### Films that contain rhodium, calculated surface energy, mean nearest-neighbour distance and density of states near the Fermi level

For 14 films that contain rhodium, surface energy, mean nearest-neighbour distance and density of states near the Fermi level were calculated with PBEsol using GPAW 26.7.0. The results are tabulated below.

\begin{tabular}{lrrrrr}
\hline
crystal & crystal structure & film & surface energy (J/m²) & mean nearest-neighbour distance (Å) & DOS within 0.2 eV of the Fermi level (states/eV per atom) \\
\hline
RhPb2(101) & I4/mcm & 8.8 Å & 0.7 & 2.7673 & 0.577 \\
YRh(110) & CsCl type & 4.8 Å & 1.3 & 2.7510 & 0.568 \\
RhPb(10-10) & P6/mmm & 6.5 Å & 1.3 & 2.7170 & 0.808 \\
RhSn(001) & P2\_13 & 10.3 Å & 1.2 & 2.6447 & 0.523 \\
PtRh(11-20) & R-3m & 8.2 Å & 2.5 & 2.6252 & 1.777 \\
Al3Rh(110) & P4/mmm & 8.0 Å & 1.6 & 2.6057 & 0.540 \\
RhRu2(001) & Cmcm & 6.4 Å & 2.8 & 2.5823 & 1.394 \\
Rh3Te4(001) & C2/m & 11.8 Å & 1.2 & 2.5800 & 0.671 \\
RhRu(11-20) & WC type & 5.4 Å & 3.3 & 2.5498 & 1.823 \\
Al2CuRh(110) & P4/mmm & 6.3 Å & 1.6 & 2.5415 & 0.441 \\
BaRh2AsP(100) & I4mm & 7.9 Å & 1.0 & 2.5110 & 0.348 \\
Al4CuRh(100) & I422 & 6.0 Å & 1.7 & 2.4630 & 0.634 \\
RhGe(100) & Pnma & 11.3 Å & 2.3 & 2.4481 & 0.600 \\
Fe2CoRh(110) & P4/mmm & 8.2 Å & 2.4 & 2.4289 & 0.754 \\
\hline
\end{tabular}

The density of states near the Fermi level and the surface energy largely follow each other: a higher density of states near the Fermi level usually comes with a higher surface energy. The trend does not hold for RhPb2(101) and Al2CuRh(110). With 0.577 states/eV per atom against 0.441 states/eV per atom, the density of states near the Fermi level of RhPb2(101) is higher, while its surface energy, 0.7 J/m² against 1.6 J/m², is lower. A further deviation concerns RhPb(10-10) and RhGe(100). Although RhPb(10-10) has the higher density of states near the Fermi level (0.808 states/eV per atom, compared with 0.600 states/eV per atom for RhGe(100)), its surface energy is lower, at 1.3 J/m² compared with 2.3 J/m² for RhGe(100). The density of states near the Fermi level is highest for RhRu(11-20), at 1.823 states/eV per atom, and lowest for BaRh2AsP(100), at 0.348 states/eV per atom.